# Point defects in crystals that contain barium: maximum shift of a host atom, maximum gap near the Fermi level and defect formation energy

The table lists 16 point defects in crystals that contain barium with their maximum shift of a host atom, maximum gap near the Fermi level and defect formation energy. I calculated all values with r2SCAN in the unnamed code.

\begin{tabular}{lrrrrr}
\hline
crystal & crystal structure & defect & max. shift of a host atom (Å) & max. gap near the Fermi level (eV) & defect formation energy (eV) \\
\hline
BaSrTi2O6 & R3m & Sr vacancy, cell of 39 atoms & 0.11 & 2.628 & 9.7 \\
BaZrS3 & Pnma & Ba vacancy, cell of 39 atoms & 0.11 & 1.236 & 7.8 \\
Ba2LaTaO6 & R-3 & O vacancy, cell of 39 atoms & 0.28 & 3.107 & 6.8 \\
BaY2O4 & spinel & O vacancy, cell of 27 atoms & 0.11 & 2.771 & 6.7 \\
Ba3Nb2ZnO9 & P-3m1 & O vacancy (next to 1 Nb and 1 Zn), cell of 29 atoms & 0.62 & 1.562 & 5.9 \\
BaSr2Ti3O9 & P-3m1 & O vacancy (site 2 of 2), cell of 29 atoms & 0.17 & 2.281 & 5.8 \\
K2BaSi4 & Ima2 & Ba vacancy (16-fold site), cell of 27 atoms & 0.96 & 0.826 & 3.2 \\
BaLiAgGeSe4 & I-4 & Li vacancy, cell of 31 atoms & 0.29 & 1.145 & 2.6 \\
BaS2 & C2/c & Ba vacancy, cell of 23 atoms & 0.14 & 1.689 & 2.1 \\
Ba2MgP2 & Ibam & Mg interstitial, cell of 31 atoms & 0.50 & 1.222 & 1.9 \\
Ba2ZnAsN & P2\_1/m & As interstitial, cell of 31 atoms & 1.61 & 0.994 & 1.6 \\
BaSrCd4P4 & C2/m & Ba interstitial, cell of 31 atoms & 3.63 & 1.114 & 1.4 \\
Ba2TaGaO6 & P4/mmm & H interstitial, cell of 31 atoms & 0.34 & 2.413 & 1.2 \\
Ba2ScTaO6 & P4/mmm & Sc-on-Ba antisite, cell of 30 atoms & 0.41 & 2.619 & 0.9 \\
BaAl2Se2S2 & Cccm & Li interstitial, cell of 43 atoms & 0.12 & 3.185 & 0.8 \\
BaTiAg2S4 & I222 & Ti-on-Ag antisite, cell of 32 atoms & 1.04 & 0.393 & -0.7 \\
\hline
\end{tabular}

Mean maximum shift of a host atom: 1.30 Å for the 3 crystals that contain strontium, 0.50 Å for all others. On the whole, a larger maximum shift of a host atom mostly comes with a smaller maximum gap near the Fermi level here. The O vacancy in Ba2LaTaO6 and the Ba vacancy in BaZrS3 do not fit the tendency. With 0.28 Å against 0.11 Å, the O vacancy in Ba2LaTaO6 has the larger maximum shift of a host atom, while its maximum gap near the Fermi level of 3.107 eV is larger than the 1.236 eV of the Ba vacancy in BaZrS3. A second exception: the O vacancy in Ba3Nb2ZnO9 has the larger maximum shift of a host atom (0.62 Å against 0.29 Å for the Li vacancy in BaLiAgGeSe4), yet its maximum gap near the Fermi level is larger (1.562 eV against 1.145 eV). The defects carry no charge, and atoms are exchanged with the pure elements in the energies given.